For 12 crystals of space group I4mm, the density and mean nearest-neighbour distance are given in the following table. The values were obtained from calculations with r2SCAN in VASP.

<table>
<tr><th>crystal</th><th>density (g/cm³)</th><th>mean nearest-neighbour distance (Å)</th></tr>
<tr><td>Sn4PbTe3S2</td><td>6.14</td><td>2.8756</td></tr>
<tr><td>Zr4Ti4Ag3Hg</td><td>7.70</td><td>2.8711</td></tr>
<tr><td>SrAg2BiP</td><td>7.43</td><td>2.8156</td></tr>
<tr><td>Mg2SnSe2S</td><td>4.44</td><td>2.6427</td></tr>
<tr><td>Ir5Sn7</td><td>12.47</td><td>2.6393</td></tr>
<tr><td>SrPtSi3</td><td>6.58</td><td>2.5945</td></tr>
<tr><td>Pd2Pt2SiGe3</td><td>11.33</td><td>2.4919</td></tr>
<tr><td>LaFeGe3</td><td>7.32</td><td>2.4672</td></tr>
<tr><td>MnCrGa</td><td>8.30</td><td>2.4150</td></tr>
<tr><td>TaNbWC3</td><td>12.49</td><td>2.1907</td></tr>
<tr><td>SrCrInO4</td><td>6.09</td><td>2.0241</td></tr>
<tr><td>CdCu2WO4</td><td>6.35</td><td>1.9998</td></tr>
</table>

In this table, mean nearest-neighbour distance and density are not related in any clear way. If Pd2Pt2SiGe3 is compared with LaFeGe3, almost equal values of mean nearest-neighbour distance are found, 2.4919 Å and 2.4672 Å. The density is clearly different, though: 11.33 g/cm³ and 7.32 g/cm³. The smallest mean nearest-neighbour distance in this set, 1.9998 Å, belongs to CdCu2WO4, and the largest mean nearest-neighbour distance, 2.8756 Å, belongs to Sn4PbTe3S2.